Below are the Poisson's ratio and band gap of 21 crystals that contain tellurium. The calculations used r2SCAN as implemented in the unnamed code.

```
crystal      structure  Poisson's ratio  band gap (eV)
K3NaTe2O8        P-3m1            0.286          3.302
Mg3Te2Se          P3m1            0.338          2.522
Mg2TeSe            R3m            0.337          2.384
ZnBe3Te2S2         R3m            0.241          2.071
Mg3TeS2           P3m1            0.338          1.938
Ca2Mg4Te3S3       C2/m            0.243          1.936
K2AlInTe4        I-42m            0.239          1.697
Pb4TeSe3           R3m            0.295          0.776
OsTeSe          Pmn2_1            0.234          0.741
MgHgTeSe          P3m1            0.347          0.722
Cd4TeSe3          P3m1            0.363          0.562
ZnCdHgTe3         P3m1            0.331          0.488
FeRuTe4           P2/m            0.205          0.431
MgAg2SnTe3S         Cc            0.356          0.386
HgZnTe2            R3m            0.320          0.366
Cu2SiTe3          Imm2            0.296          0.000
GeSn2Te2Se2       C2/m            0.338          0.000
GeSn2Te3Se          Cm            0.312          0.000
Nb3Te4          P6_3/m            0.242          0.000
CdTe         rock salt            0.317          0.000
Hg2TeS           P-4m2            0.418          0.000
```

Hg2TeS has the highest Poisson's ratio in the table, 0.418, and FeRuTe4 has the lowest Poisson's ratio, 0.205. No clear trend links the Poisson's ratio to the band gap across these crystals. With a Poisson's ratio of 0.337 for Mg2TeSe and 0.338 for GeSn2Te2Se2, the two are close, yet their band gaps differ: 2.384 eV against 0.000 eV.